A table of crystals of space group P2_1/c that contain oxygen with their band gap on the k-point mesh and net spin moment per atom

The table covers 16 crystals of space group P2_1/c that contain oxygen. Its columns give the band gap on the k-point mesh and net spin moment per atom, computed with PBE+U in VASP. A gap below 0.1 eV counts as zero.

```
crystal     gap on the k-point mesh (eV)  net moment per atom (μB)
Gd2S2O                               2.5                     0.000
V3Sb2O8                              1.0                     0.385
MgV2Ni2O8                            3.1                     0.308
K2CoO2                               2.2                     0.000
La2FeIrO6                            0.9                     0.500
La2CoRuO6                            0.0                     0.100
NiSn2B2O6                            2.0                     0.182
Ca2FeB2O6                            3.8                     0.000
Rb2K2V2O5                            1.2                     0.000
Li3CrAl2O6                           2.9                     0.250
Sc2MnNiO6                            1.9                     0.500
Gd2ZnPtO6                            1.7                     1.400
Mg2V2CuO8                            0.8                     0.077
Co3P2O8                              3.0                     0.231
Li6Cr2O7                             1.1                     0.000
NiTeO3F                              0.0                     0.000
```

These crystals show no clear relation between net spin moment per atom and band gap on the k-point mesh.